## Calculated Young's modulus, Poisson's ratio and Fermi velocity of crystals that contain silicon

Here are the Young's modulus, Poisson's ratio and Fermi velocity of 6 crystals that contain silicon, as obtained from r2SCAN calculations with VASP.

```
crystal   structure  Young's modulus (GPa)  Poisson's ratio  mean Fermi velocity (×10⁵ m/s)
Mn3Si    Cu3Au type                 190.40           -0.002                           1.998
MnSi      CsCl type                 331.96            0.285                           4.192
SiSn           R-3m                  72.43            0.285                           4.507
NiSi           Pmmn                 205.16            0.314                           6.107
NiSi2      fluorite                 157.93            0.338                           6.751
PdSi      NiAs type                  92.36            0.404                           7.140
```

There is a tendency for the Fermi velocity to be higher where the Poisson's ratio is higher. Of all entries, PdSi has the highest Fermi velocity (7.140 ×10⁵ m/s), while the Fermi velocity of Mn3Si is lowest (1.998 ×10⁵ m/s).